For 11 crystals of space group Immm that contain nitrogen, the lattice parameter b and minimum optical phonon frequency were calculated with PET-OMat-S in UPET 0.3.1, and the results are collected in the following table.

\begin{tabular}{lrr}
\hline
crystal & b (Å) & min. optical phonon at Γ (cm⁻¹) \\
\hline
Hf3Ti4N7 & 4.38 & 84 \\
Ti4NbN5 & 4.30 & 130 \\
HfNb2CN2 & 4.53 & 93 \\
HfTi2CN2 & 4.45 & 176 \\
Zr2HfNb2N5 & 4.53 & -126 \\
Zr2TiN3 & 4.51 & 152 \\
Ti3Mo2N5 & 4.23 & -82 \\
Sc2Al2InN5 & 4.47 & -197 \\
Sc2BN3 & 4.65 & -577 \\
Zr4NbN5 & 4.57 & 102 \\
Ga4InN5 & 4.40 & -224 \\
\hline
\end{tabular}

No clear relation between the lattice parameter b and the minimum optical phonon frequency can be discerned in this table. The highest minimum optical phonon frequency in the table is found for HfTi2CN2 (176 cm⁻¹), and the lowest minimum optical phonon frequency for Sc2BN3 (−577 cm⁻¹).

Where a phonon frequency appears as negative in the table, an imaginary frequency is meant, and the structure is thereby shown not to be stable in this form.